# Table of maximum shift of a host atom, outward shift of the neighbours and defect formation energy for point defects in crystals that contain molybdenum

Calculated maximum shift of a host atom, outward shift of the neighbours and defect formation energy of 11 point defects in crystals that contain molybdenum (PBE+D3(BJ), GPAW).

```
crystal	crystal structure	defect	max. shift of a host atom (Å)	mean outward shift of neighbours (Å)	defect formation energy (eV)
TaMoS4	P-3m1	S vacancy (site 1 of 4), cell of 35 atoms	0.371	0.16	3.22
W2Mo2SeS7	Pm	S-on-Mo antisite (next to 6 S), cell of 24 atoms	0.057	0.02	5.81
TiMoSe4	P-6m2	Ti vacancy, cell of 23 atoms	0.054	-0.01	4.71
WMoP2Cl2	P3m1	P vacancy (next to 3 Mo), cell of 23 atoms	0.116	-0.01	2.54
Mo2TeSe3	Pmn2_1	Te-on-Se antisite (site 2 of 3), cell of 24 atoms	0.074	0.04	0.66
WMo3S8	Pmm2	S vacancy (site 1 of 4), cell of 23 atoms	0.040	-0.03	3.34
W3MoS8	Pmm2	S-on-W antisite (site 2 of 3), cell of 24 atoms	0.065	0.02	5.72
WMoS4	P-6m2	Mo vacancy, cell of 23 atoms	0.028	-0.02	6.92
W3MoTe8	Pm	Te vacancy (site 1 of 8), cell of 23 atoms	0.316	0.13	2.53
WMoSeS3	P3m1	W vacancy (site 1 of 2), cell of 35 atoms	0.080	0.03	6.41
WMo3Te2Se3S3	Pm	S-on-Se antisite (site 3 of 3), cell of 24 atoms	0.039	-0.02	-0.41
```

A larger outward shift of the neighbours tends to go with a larger maximum shift of a host atom, with some exceptions. The S-on-Mo antisite in W2Mo2SeS7 is an exception: its outward shift of the neighbours is larger than that of the P vacancy in WMoP2Cl2 (0.02 Å against -0.01 Å), yet its maximum shift of a host atom is smaller (0.057 Å against 0.116 Å). The outward shift of the neighbours is largest for the S vacancy in TaMoS4 (0.16 Å) and smallest for the S vacancy in WMo3S8 (-0.03 Å). All defects are neutral. Their energies are for atoms exchanged with the pure elements.